The maximum shift of a host atom, density of states near the Fermi level and defect formation energy of tantalum vacancies in crystals that contain carbon

Here are 8 tantalum vacancies in crystals that contain carbon, each with its maximum shift of a host atom, density of states near the Fermi level and defect formation energy. None of these numbers is measured. They come from PBEsol calculations that I ran in the unnamed plane-wave code.

```
crystal,crystal structure,defect,max. shift of a host atom (Å),DOS within 0.4 eV of the Fermi level (states/eV per atom),defect formation energy (eV)
Ta2WMoC4,Amm2,"Ta vacancy (site 1 of 2), cell of 23 atoms",0.151,0.426,5.192
Ta3Nb3C2N4,Cm,"Ta vacancy (next to 1 C and 5 N), cell of 35 atoms",0.129,0.331,2.560
HfTa2NbC4,C2/m,"Ta vacancy, cell of 31 atoms",0.112,0.253,5.455
HfTaC2,R-3m,"Ta vacancy, cell of 27 atoms",0.101,0.239,6.623
ZrTa5C6,P-3m1,"Ta vacancy (site 1 of 3), cell of 47 atoms",0.080,0.268,5.937
TaNb2C3,P2/m,"Ta vacancy, cell of 23 atoms",0.080,0.315,5.162
TiTaNb2C4,P2/m,"Ta vacancy, cell of 31 atoms",0.076,0.288,5.915
TaWC,P3m1,"Ta vacancy, cell of 26 atoms",0.063,0.431,4.572
```

Crystals with a higher defect formation energy mostly turn out to have a lower density of states near the Fermi level. The Ta vacancy in Ta2WMoC4 and the Ta vacancy in Ta3Nb3C2N4 break the pattern. With 5.192 eV, the Ta vacancy in Ta2WMoC4 has the higher defect formation energy (against 2.560 eV for the Ta vacancy in Ta3Nb3C2N4), while its density of states near the Fermi level of 0.426 states/eV per atom is higher than the 0.331 states/eV per atom of the Ta vacancy in Ta3Nb3C2N4. The defect formation energy barely separates the Ta vacancy in Ta2WMoC4 (5.192 eV) from the Ta vacancy in TaNb2C3 (5.162 eV). The density of states near the Fermi level does, at 0.426 states/eV per atom against 0.315 states/eV per atom.

These are neutral defects, with energies counted for atoms exchanged with the pure elements.